### A table of electron affinity, mean nearest-neighbour distance, surface energy and band gap for films with (11-20) faces that contain arsenic

The table below collects the electron affinity, mean nearest-neighbour distance, surface energy and band gap for 8 films with (11-20) faces that contain arsenic, computed with PBEsol in GPAW.

```
crystal	crystal structure	film	electron affinity (eV)	mean nearest-neighbour distance (Å)	surface energy (J/m²)	band gap (eV)
Ga2AsP(11-20)	R3m	4.0 Å	4.38	2.35	0.71	0.64
Al3As2P(11-20)	P3m1	4.0 Å	3.82	2.35	0.70	1.96
Al2AsP(11-20)	P3m1	7.9 Å	4.00	2.36	0.79	1.70
GaAs(11-20)	wurtzite	4.0 Å	3.79	2.41	0.53	1.74
AlGa2As3(11-20)	P3m1	10.1 Å	4.41	2.45	0.73	0.68
Ga3SbAs2(11-20)	P3m1	8.2 Å	4.03	2.48	0.58	0.79
AlInAs2(11-20)	P3m1	8.3 Å	3.89	2.49	0.56	1.42
In3As2P(11-20)	P3m1	8.5 Å	4.04	2.57	0.57	0.98
```

If we look down the band gap column, Al3As2P(11-20) has the largest band gap, 1.96 eV, while Ga2AsP(11-20) has the smallest band gap, 0.64 eV. Broadly, crystals with a larger band gap have a smaller electron affinity, though not every pair follows this. Not every pair fits. With 1.96 eV, Al3As2P(11-20) has a larger band gap than GaAs(11-20) (1.74 eV), and still its electron affinity of 3.82 eV is larger than that of GaAs(11-20), 3.79 eV.